### Distance to the site's neighbours, gap between filled and empty levels and change in volume per atom of point defects in crystals that contain phosphorus

This table summarises the distance to the site's neighbours, gap between filled and empty levels and change in volume per atom of 10 point defects in crystals that contain phosphorus. The values are not measured but were calculated with r2SCAN in the unnamed code.

```
crystal     crystal structure                      defect  mean distance to neighbours (Å)  gap between filled and empty levels (eV)  change in volume (%)
Ga3B4P7                 I-4m2                    12.5% Sn                            2.455                                      0.00                 5.855
MgGeP2                  I-42d                      25% Pb                            2.584                                      1.29                 4.790
InP                  wurtzite                    12.5% Sb                            2.743                                      0.63                 4.124
Al2Ga4P5N                  C2  Pb-doped, cell of 36 atoms                            2.459                                      0.00                 2.645
SnP2O7                    P-1   F-doped, cell of 40 atoms                            1.541                                      1.05                 2.064
Cd2Si2As3P                 C2   S-doped, cell of 32 atoms                            2.513                                      0.00                 0.779
AlGa2In2P5                 Cm  As-doped, cell of 30 atoms                            2.462                                      1.77                 0.756
AlSiP3                   Pnma  As-doped, cell of 40 atoms                            2.351                                      0.47                 0.489
In5As3P2                 Imm2  Hg-doped, cell of 30 atoms                            2.611                                      0.00                −0.191
AlGa3P4                 P-43m  Si-doped, cell of 32 atoms                            2.283                                      0.00                −0.848
```

The table offers no clear connection between the change in volume per atom of a crystal and its gap between filled and empty levels.